The Debye temperature and maximum zone-centre phonon frequency without LO shift given here for 10 crystals of four elements were obtained by calculation, with SevenNet-l3i5 as the method and SevenNet 0.13.0 as the code. No calculation is needed for the mean atomic mass, since it follows from the formula alone.

\begin{tabular}{lrrrr}
\hline
crystal & structure & elastic Debye temperature (K) & max. phonon at Γ, no LO shift (cm⁻¹) & mean atomic mass (u) \\
\hline
HfTiNb2C4 & C2/m & 656 & 708.59 & 57.5 \\
Mg2ScGa3O8 & R-3m & 567 & 638.92 & 30.8 \\
AlGa5PN5 & Cm & 512 & 603.72 & 39.7 \\
Mg4GaCuO6 & P2/m & 617 & 582.91 & 27.2 \\
ZrHfTiN3 & Imm2 & 561 & 514.83 & 59.9 \\
ZrTiSi3Ge & C2 & 459 & 395.33 & 49.3 \\
MgZnCdTe3 & P3m1 & 176 & 242.53 & 97.5 \\
Mg2ZnCdSe4 & C2/m & 216 & 226.29 & 67.8 \\
ZnHgAsBr & P3m1 & 123 & 216.78 & 105.2 \\
NaMn2InSe4 & I-42m & 168 & 190.80 & 70.4 \\
\hline
\end{tabular}

As a broad tendency, the crystals with a higher maximum zone-centre phonon frequency without LO shift are also the ones with a higher Debye temperature, though not in every case. A counterexample appears with Mg2ScGa3O8 and Mg4GaCuO6: with 638.92 cm⁻¹ against 582.91 cm⁻¹, Mg2ScGa3O8 has the higher maximum zone-centre phonon frequency without LO shift, and still its Debye temperature is lower, at 567 K compared with 617 K. Some of these crystals exist only on paper, and calculations like these cannot show whether all of them can be made.